For 17 crystals that contain gallium we ran PBEsol+D3 calculations in GPAW 26.7.0. The table shows the resulting effective hole mass, formation energy and density.

| crystal | structure | hole mass (mₑ) | formation energy (eV/atom) | density (g/cm³) |
|---|---|---|---|---|
| GaInS2 | R3m | 0.271 | -0.652 | 4.5 |
| AlGa2As2P | Imm2 | 0.178 | -0.381 | 4.4 |
| Li3Al2GaS6 | C2 | 0.434 | -1.075 | 2.6 |
| AlGaAsP | R3m | 0.228 | -0.405 | 3.9 |
| Al2Ga4As5P | P1 | 0.193 | -0.353 | 4.6 |
| Ga3InSe4 | P3m1 | 0.154 | -0.536 | 5.4 |
| GaB3N4 | P-43m | 0.701 | -0.842 | 4.6 |
| GaBP2 | Cm | 0.336 | -0.296 | 3.9 |
| Ga3AsP2 | Cm | 0.193 | -0.348 | 4.5 |
| Ga2BP3 | Cmc2_1 | 0.291 | -0.332 | 4.0 |
| GaInS2 | P-3m1 | 0.287 | -0.650 | 4.5 |
| GaIn3H12 | R-3m | 0.357 | 0.274 | 2.9 |
| Al2Ga4As3P3 | P1 | 0.248 | -0.384 | 4.2 |
| Al2Ga4AsP5 | P1 | 0.294 | -0.422 | 3.8 |
| Ga3AsP2 | P3m1 | 0.164 | -0.355 | 4.5 |
| AlGaCl6 | C2 | 1.504 | -1.470 | 3.0 |
| AlGaSbAs | R3m | 0.125 | -0.226 | 4.8 |

If you compare pairs of crystals, the one with the larger effective hole mass mostly has the lower density. Not every pair follows this. For GaB3N4 the effective hole mass is 0.701 mₑ and the density is 4.6 g/cm³. For AlGaAsP they are 0.228 mₑ and 3.9 g/cm³. So the larger effective hole mass here comes with the higher density. Ga3InSe4 comes out on top in density, at 5.4 g/cm³, while Li3Al2GaS6 sits at the bottom with 2.6 g/cm³.